## Films with (11-20) faces compared by surface energy, density of states near the Fermi level and work function

Take 12 films with (11-20) faces. Their surface energy, density of states near the Fermi level and work function, as listed below, were obtained from PBEsol calculations in VASP.

| crystal | crystal structure | film | surface energy (J/m²) | DOS within 0.2 eV of the Fermi level (states/eV per atom) | work function (eV) |
|---|---|---|---|---|---|
| Lu(11-20) | hcp | 8.6 Å | 1.26 | 1.78 | 3.2 |
| LaCu2(11-20) | P6/mmm | 6.4 Å | 1.30 | 0.92 | 3.4 |
| Ta2Nb2C3(11-20) | R3m | 6.2 Å | 3.59 | 0.71 | 3.9 |
| AlNiCu(11-20) | P3m1 | 8.0 Å | 1.79 | 0.62 | 4.4 |
| ZnCuS2(11-20) | P3m1 | 3.7 Å | 0.48 | 0.53 | 5.8 |
| TiSbO3(11-20) | R3m | 8.5 Å | 0.29 | 0.50 | 3.3 |
| TaNb3N4(11-20) | P-6m2 | 7.4 Å | 2.92 | 0.49 | 4.1 |
| TaWN2(11-20) | P-6m2 | 7.2 Å | 2.49 | 0.43 | 4.6 |
| HfB2(11-20) | P6/mmm | 10.9 Å | 4.03 | 0.42 | 4.5 |
| Ag(11-20) | R-3m | 7.1 Å | 1.17 | 0.27 | 4.3 |
| Sb(11-20) | R-3m | 8.7 Å | 0.45 | 0.24 | 4.3 |
| Ag2F(11-20) | CdI2 type | 4.4 Å | 0.85 | 0.23 | 4.5 |

In the table, HfB2(11-20) has the highest surface energy. That value is 4.03 J/m². At the other end sits TiSbO3(11-20), with 0.29 J/m². The density of states near the Fermi level and the surface energy do not track each other here. Knowing one tells you little about the other. Look at the 3 crystals that contain tantalum. On average their surface energy is 3.00 J/m². For the rest it is 1.29 J/m².